So what's in the table: 11 crystals of space group Pm that contain oxygen, with band gap, formation energy and net spin moment per atom for each, worked out using PBE in Quantum ESPRESSO. With PBE, calculated band gaps usually come out below the measured ones.

```
crystal       band gap (eV)  formation energy (eV/atom)  net moment per atom (μB)
NbV2MoO8              0.000                     −2.2886                       0.3
MgCuO2                0.000                     −1.4437                       0.2
CrInH2O4              1.311                     −1.4709                       0.4
TiV2WO8               0.000                     −2.4197                       0.3
CdNi3Ge4O8            0.000                     −0.7744                       0.4
Mg3Cu5O8              0.000                     −1.1926                       0.1
La3TiO6               0.000                     −3.2259                       0.1
AlGa2InCu2O8          0.000                     −1.4920                       0.1
LaYTi2O6              0.000                     −3.0174                       0.2
MnCrSO                0.000                     −0.9015                       0.0
TiTaNb2O8             0.000                     −2.6620                       0.1
```

As far as this table goes, formation energy and net spin moment per atom look unrelated. The highest formation energy in the table belongs to CdNi3Ge4O8, at −0.7744 eV/atom, and the lowest to La3TiO6, at −3.2259 eV/atom.